# Calculated lattice parameter a and density of crystals with the rock-salt structure

Calculations with AM05, run in VASP, supplied the lattice parameter a and density of the 9 crystals with the rock-salt structure collected in the table below. The mean atomic mass shown alongside follows from the formula alone and is not a calculated result.

```
crystal,a (Å),mean atomic mass (u),density (g/cm³)
PtRh,5.09,149.0,15.04
InPd,5.39,110.6,9.36
YSb,6.12,105.3,6.10
HfC,4.60,95.3,13.01
LaS,5.81,85.5,5.80
ZrS,5.16,61.6,5.96
ScAs,5.42,59.9,5.01
NiO,4.09,37.3,7.25
AlCl,5.99,31.2,1.93
```

There is a general trend linking the two properties. Crystals whose lattice parameter a is larger mostly have a density that is lower. The trend does not always hold. YSb has a larger lattice parameter a than ScAs (6.12 Å against 5.42 Å), yet its density is higher: 6.10 g/cm³ compared with 5.01 g/cm³.